**Crystals of four elements: mean nearest-neighbour distance, net spin moment per atom and density**

The 8 crystals of four elements in the table below were treated with revTPSS in VASP, and their calculated mean nearest-neighbour distance, net spin moment per atom and density are listed. The column for mean atomic mass requires no calculation, since it is fixed by the formula of each crystal.

| crystal | structure | mean nearest-neighbour distance (Å) | mean atomic mass (u) | net moment per atom (μB) | density (g/cm³) |
|---|---|---|---|---|---|
| CaFeSO | Cmc2_1 | 2.080 | 36.00 | 0.000 | 3.53 |
| TiV2WO8 | Pm | 1.923 | 38.47 | 0.264 | 6.03 |
| BaCaRu2O6 | Amm2 | 2.109 | 47.55 | 0.386 | 6.33 |
| KHf2TiO6 | Amm2 | 2.064 | 53.99 | 0.100 | 6.52 |
| HfVSiC | R3m | 2.237 | 67.38 | 0.142 | 8.37 |
| MnZnTeSe | P3m1 | 2.721 | 81.72 | 1.209 | 6.47 |
| MnCdTeSe | P3m1 | 2.814 | 93.48 | 1.243 | 6.56 |
| FeRe2SnC | P4/mmm | 2.163 | 111.80 | 0.289 | 14.10 |

Broadly speaking, the net spin moment per atom follows the mean nearest-neighbour distance: where one is larger, the other is usually larger. The comparison of CaFeSO with TiV2WO8 runs counter to this trend. Although CaFeSO has the larger mean nearest-neighbour distance of the two (2.080 Å against 1.923 Å), its net spin moment per atom is smaller (0.000 μB against 0.264 μB).

Of the crystals considered, MnCdTeSe has the largest net spin moment per atom, at 1.243 μB, whereas CaFeSO, at 0.000 μB, has the smallest. Averaged over the 4 crystals that contain oxygen, the net spin moment per atom is 0.188 μB. For the other crystals the mean is 0.721 μB.